# Table of mean nearest-neighbour distance, density of states near the Fermi level and surface energy for films that contain silicon

This section reports calculated values of the mean nearest-neighbour distance, density of states near the Fermi level and surface energy for 19 films that contain silicon. All calculations were carried out in the unnamed plane-wave code at the r2SCAN level.

```
crystal,crystal structure,film,mean nearest-neighbour distance (Å),DOS within 0.2 eV of the Fermi level (states/eV per atom),surface energy (J/m²)
Y2AlSi2(100),Immm,6.1 Å,2.6823,0.6,1.49
Ti2SiGe(010),C2/m,5.4 Å,2.6274,0.8,1.71
W2Si3Ge(010),Amm2,11.5 Å,2.5412,0.5,2.27
LaPt2Si2(110),P4/nmm,4.3 Å,2.5224,0.6,1.36
VMo4Si2Ge(101),I4/mcm,8.6 Å,2.5198,0.7,2.21
IrRuSiGe(110),P4mm,4.1 Å,2.5188,0.9,1.51
TiTa2Si2(100),P4/mbm,9.9 Å,2.5142,0.7,3.01
HfTiSi4(110),F222,8.4 Å,2.5133,0.5,2.20
Cu2SiTe3(100),Imm2,6.3 Å,2.4962,0.8,0.31
ThCu2Si2(100),I4/mmm,8.2 Å,2.4924,0.4,1.73
HfTiMo2Si4(100),C2/m,12.5 Å,2.4770,0.4,2.24
RuSi(110),CsCl type,8.2 Å,2.4694,0.4,1.73
VSi2(11-20),P6_222,9.8 Å,2.4550,0.6,2.32
LaCoSi(100),P4/nmm,8.0 Å,2.4459,0.5,1.26
CoIrSiGe(100),P2_1,4.6 Å,2.3848,0.5,1.31
Pd5PtSi3(010),Amm2,5.6 Å,2.3769,0.3,1.59
Ni2Pd4Si3(010),Amm2,21.2 Å,2.3529,0.2,1.98
CoNiSiGe(010),Pmn2_1,5.3 Å,2.2982,0.8,2.25
Si3C(11-20),R3m,8.5 Å,1.9885,0.2,1.02
```

The surface energy ranges from 0.31 J/m² for Cu2SiTe3(100) to 3.01 J/m² for TiTa2Si2(100). The surface energy and the mean nearest-neighbour distance do not appear to be related in any systematic way for these crystals.